For 16 iridium vacancies, the table gives the density of states near the Fermi level and maximum shift of a host atom obtained from PBEsol calculations in VASP.

```
crystal	crystal structure	defect	DOS within 0.4 eV of the Fermi level (states/eV per atom)	max. shift of a host atom (Å)
CuIr	WC type	Ir vacancy, cell of 35 atoms	1.042	0.06
PtIr7	Cmmm	Ir vacancy (site 3 of 4), cell of 31 atoms	1.036	0.05
IrRu	P4/mmm	Ir vacancy, cell of 31 atoms	0.998	0.03
Ir	fcc	Ir vacancy, cell of 26 atoms	0.991	0.03
SrIr2	cubic Laves	Ir vacancy, cell of 23 atoms	0.915	0.15
Nb3Ir	Pm-3n	Ir vacancy, cell of 31 atoms	0.863	0.01
HfIr3	Cu3Au type	Ir vacancy, cell of 31 atoms	0.783	0.06
YIr2	cubic Laves	Ir vacancy, cell of 23 atoms	0.723	0.05
IrRuO4	Cmmm	Ir vacancy, −1.5% biaxial strain in the (100) plane, cell of 23 atoms	0.546	0.18
IrO2	P4_2/mnm	Ir vacancy, cell of 23 atoms	0.544	0.13
TaIr3	Cu3Au type	Ir vacancy, cell of 31 atoms	0.483	0.07
Al4CuIr	I422	Ir vacancy, cell of 23 atoms	0.388	0.15
LiAl2Ir	Heusler	Ir vacancy, cell of 31 atoms	0.346	0.08
NiIrSi2	Pmm2	Ir vacancy, cell of 31 atoms	0.268	0.11
Zn11Ir2	I-43m	Ir vacancy, cell of 25 atoms	0.263	0.16
Lu2AgIrBi2	R3m	Ir vacancy, cell of 23 atoms	0.226	0.16
```

The density of states near the Fermi level ranges from 0.226 states/eV per atom for the Ir vacancy in Lu2AgIrBi2 to 1.042 states/eV per atom for the Ir vacancy in CuIr. Where the density of states near the Fermi level is higher, the maximum shift of a host atom is usually smaller. An exception is the Ir vacancy in CuIr against the Ir vacancy in Nb3Ir: the Ir vacancy in CuIr has the higher density of states near the Fermi level of the two (1.042 states/eV per atom against 0.863 states/eV per atom), yet its maximum shift of a host atom of 0.06 Å is larger than that of the Ir vacancy in Nb3Ir (0.01 Å).